Here is a table of 13 crystals of two elements with their minimum direct gap, mean nearest-neighbour distance and density, all calculated with r2SCAN+rVV10 in VASP.

| crystal | structure | minimum direct gap (eV) | mean nearest-neighbour distance (Å) | density (g/cm³) |
|---|---|---|---|---|
| BSb | P-6m2 | 0.3 | 2.1466 | 4.73 |
| B2Te3 | R-3c | 0.6 | 2.1708 | 4.91 |
| SnSe2 | P6_3mc | 1.0 | 2.7129 | 5.82 |
| PbS | P4/nmm | 1.1 | 2.8404 | 7.67 |
| MoTe2 | R3m | 1.1 | 2.7240 | 7.50 |
| CdTe | wurtzite | 1.2 | 2.8249 | 5.74 |
| NiO2 | CdI2 type | 1.3 | 1.8611 | 5.24 |
| BTe | P-3m1 | 2.8 | 1.9904 | 5.43 |
| AlP | zinc blende | 4.0 | 2.3657 | 2.36 |
| As2O3 | Fd-3m | 4.5 | 1.8065 | 4.09 |
| NaCl | Cmcm | 5.4 | 2.7390 | 2.21 |
| LiBr | I4/mmm | 5.5 | 2.6025 | 3.01 |
| CsCl | CsCl type | 5.8 | 3.5404 | 4.09 |

Of all the entries, CsCl comes out with the largest mean nearest-neighbour distance (3.5404 Å) and As2O3 with the smallest (1.8065 Å). For these crystals, knowing the density does not help much in guessing the mean nearest-neighbour distance.